This page collects calculated minimum direct gaps for 6 crystals that contain antimony. The calculations were carried out in ABINIT 10.8.3 at the WC level. All structures had been relaxed beforehand, with PBEsol. The mean atomic mass is not a calculated result but follows from the formula.

| crystal | minimum direct gap (eV) | mean atomic mass (u) |
|---|---|---|
| CsRbTlSbCl6 (F-43m) | 1.157 | 75.72 |
| AlCdSbS4 (I-4) | 1.460 | 55.63 |
| Sr3SbN (Pm-3m) | 0.191 | 79.73 |
| Al2SbAs (R3m) | 0.387 | 62.66 |
| GaBSbP (P3m1) | 0.818 | 58.32 |
| Al4Sb3As (P3m1) | 0.231 | 68.52 |

Of all crystals in the table, Sr3SbN has the smallest minimum direct gap (0.191 eV) and AlCdSbS4 the largest (1.460 eV). A tendency can be seen for the minimum direct gap to be smaller in crystals whose mean atomic mass is higher. This does not hold for every pair. CsRbTlSbCl6 has a higher mean atomic mass than Al2SbAs (75.72 u against 62.66 u), but a larger minimum direct gap (1.157 eV against 0.387 eV).